Calculated formation energy, Poisson's ratio, minimum optical phonon frequency and Debye temperature for a set of crystals of three elements

We report the formation energy, Poisson's ratio, minimum optical phonon frequency and Debye temperature of 6 crystals of three elements. All values were obtained from MACE-MPA-0+D3(BJ) calculations performed with MACE 0.3.16.

| crystal | structure | formation energy (eV/atom) | Poisson's ratio | min. optical phonon at Γ (cm⁻¹) | elastic Debye temperature (K) |
|---|---|---|---|---|---|
| Al3InO6 | R3 | -2.8434 | 0.2706 | 170.11 | 742.55 |
| ScAlO3 | C2/m | -3.4233 | 0.2883 | 131.50 | 710.02 |
| GaInO3 | R3c | -1.9220 | 0.3091 | 130.43 | 490.22 |
| HfGeO4 | P2_12_12 | -2.7517 | 0.3168 | 99.03 | 470.38 |
| Mg2Ge3O8 | C2/m | -2.2420 | 0.3328 | 159.96 | 509.84 |
| AlIn3Bi4 | P3m1 | 0.1214 | 0.3888 | 17.41 | 118.52 |

The data indicate an inverse tendency: where the Poisson's ratio is higher, the Debye temperature is mostly lower. A counterexample is given by Mg2Ge3O8 and GaInO3. With a Poisson's ratio of 0.3328, Mg2Ge3O8 exceeds GaInO3 (0.3091) in this respect, but its Debye temperature, 509.84 K, is higher than the 490.22 K found for GaInO3. The Poisson's ratio ranges from 0.2706 for Al3InO6 to 0.3888 for AlIn3Bi4.